A table of elastic constant C44, transverse speed of sound and estimated Vickers hardness for crystals that contain arsenic

We calculated the elastic constant C44, transverse speed of sound and estimated Vickers hardness of 10 crystals that contain arsenic with PBEsol+D3(BJ), using SIESTA, and collected the results in the table below.

| crystal | C44 (GPa) | transverse speed of sound (km/s) | estimated Vickers hardness (GPa) |
|---|---|---|---|
| Ga3As2P (P3m1) | 40.4 | 3.037 | 6.95 |
| InAs (Pa-3) | 26.3 | 2.050 | 3.97 |
| InAs (zinc blende) | 35.5 | 2.159 | 3.97 |
| InAs (wurtzite) | 21.1 | 2.121 | 3.84 |
| Al5As2P3 (I-4m2) | 56.0 | 3.803 | 6.47 |
| Ga2AsP (P3m1) | 36.9 | 3.106 | 7.02 |
| GaAs (wurtzite) | 33.9 | 2.808 | 6.37 |
| GaAs (Pa-3) | 46.7 | 2.783 | 6.83 |
| In2AsP (P-4m2) | 38.8 | 2.357 | 4.41 |
| Ga2AsP (P-4m2) | 59.4 | 3.136 | 7.12 |

- There is a clear tendency here. Where the transverse speed of sound is higher, the elastic constant C44 is usually higher too.
- Ga2AsP (P3m1) and GaAs (Pa-3) run the other way. The transverse speed of sound of Ga2AsP (P3m1), at 3.106 km/s, is higher than the 2.783 km/s of GaAs (Pa-3), yet the elastic constant C44 of Ga2AsP (P3m1) is lower, at 36.9 GPa against 46.7 GPa.
- Of all entries, Ga2AsP (P-4m2) has the highest elastic constant C44 (59.4 GPa) and InAs (wurtzite) the lowest elastic constant C44 (21.1 GPa).
- The mean elastic constant C44 is 30.4 GPa among the 4 crystals that contain indium and 45.5 GPa among the others.
- Ga2AsP (P3m1) and Ga2AsP (P-4m2) have nearly the same transverse speed of sound (3.106 km/s and 3.136 km/s) but clearly different elastic constant C44 (36.9 GPa and 59.4 GPa).